# Point defects in crystals that contain oxygen, computed maximum atomic spin moment and gap between filled and empty levels

The table below lists the maximum atomic spin moment and gap between filled and empty levels of 6 point defects in crystals that contain oxygen, calculated with AM05 in VASP 6.6.1. Prior to these calculations, all structures had been relaxed using r2SCAN.

```
crystal,crystal structure,defect,max. spin moment of an atom (μB),gap between filled and empty levels (eV)
Na2MoO4,spinel,"Mo vacancy, cell of 27 atoms",1.22,1.86
ThHf2O6,P-31m,"Hf interstitial, cell of 28 atoms",0.65,0.06
LiBiO3,R-3,"Bi vacancy, cell of 39 atoms",0.62,0.10
ZrO2,P4_2/nmc,"Ta-doped, cell of 24 atoms",0.56,0.00
GeSnO4,Cmmm,"Ge vacancy, cell of 23 atoms",0.48,0.00
HfO2,Pca2_1,25% Y,0.23,0.00
```

On the whole, the gap between filled and empty levels is larger where the maximum atomic spin moment is larger, though the tendency is not strict. The tendency does not hold for the Hf interstitial in ThHf2O6 and the Bi vacancy in LiBiO3. Although the maximum atomic spin moment of the Hf interstitial in ThHf2O6 is larger (0.65 μB, compared with 0.62 μB), its gap between filled and empty levels of 0.06 eV is smaller than the 0.10 eV of the Bi vacancy in LiBiO3.